Each row gives the calculated mean nearest-neighbour distance, density and minimum direct gap for one of 8 crystals that contain niobium. The calculations used PBEsol, run in SIESTA.

| crystal | structure | mean nearest-neighbour distance (Å) | density (g/cm³) | minimum direct gap (eV) |
|---|---|---|---|---|
| Li16Nb2N8O | R-3 | 2.012 | 2.7 | 3.49 |
| Rb3NbO8 | I-42m | 1.861 | 4.0 | 2.85 |
| NbAlO4 | I-4m2 | 1.934 | 4.4 | 1.78 |
| NbGaC2 | P6_3mc | 2.021 | 5.7 | 0.88 |
| TaNbO5 | Cm | 1.888 | 6.1 | 2.70 |
| Cs2TaNbO6 | Fm-3m | 2.215 | 7.7 | 1.47 |
| LuNbO4 | P-4m2 | 2.071 | 8.3 | 1.89 |
| TaNbN2 | Imm2 | 2.207 | 11.7 | 0.62 |

Of all entries, Cs2TaNbO6 has the largest mean nearest-neighbour distance, at 2.215 Å. Rb3NbO8 has the smallest, at 1.861 Å. Where the mean nearest-neighbour distance is larger, the density is mostly higher too. Compare Li16Nb2N8O and TaNbO5. The mean nearest-neighbour distance is larger for Li16Nb2N8O (2.012 Å) than for TaNbO5 (1.888 Å), while the density is lower for Li16Nb2N8O (2.7 g/cm³) than for TaNbO5 (6.1 g/cm³). With almost equal mean nearest-neighbour distances, 2.215 Å for Cs2TaNbO6 and 2.207 Å for TaNbN2, the two crystals still differ markedly in density: 7.7 g/cm³ against 11.7 g/cm³.